The table below gives the density and lattice parameter a of 8 crystals of space group Pm-3m that contain carbon, as calculated with PET-OMat-S in UPET 0.3.1. The column with the mean atomic mass is given by the formula alone and is not a calculated result.

| crystal | density (g/cm³) | a (Å) | mean atomic mass (u) |
|---|---|---|---|
| Sc3AlC | 3.1 | 4.511 | 35 |
| Mn3AlC | 6.2 | 3.798 | 41 |
| Mg3TeC | 3.9 | 4.494 | 43 |
| Sc3GaC | 4.0 | 4.484 | 43 |
| ScCo3C | 7.0 | 3.807 | 47 |
| Sc3InC | 4.6 | 4.556 | 52 |
| Sc3TlC | 6.2 | 4.556 | 70 |
| Y3InC | 5.5 | 4.920 | 79 |

The mean atomic mass and the lattice parameter a broadly rise together: the crystals with a higher mean atomic mass mostly have a larger lattice parameter a. Against this tendency, ScCo3C has a higher mean atomic mass than Sc3AlC (47 u against 35 u) and still a smaller lattice parameter a (3.807 Å against 4.511 Å). Of all crystals listed, Y3InC has the largest lattice parameter a, at 4.920 Å, and Mn3AlC the smallest, at 3.798 Å. When one element is exchanged for heavier members of the same group, as in Sc3AlC 4.511 Å, Sc3GaC 4.484 Å, Sc3InC 4.556 Å, Sc3TlC 4.556 Å, the lattice parameter a does not rise or fall throughout.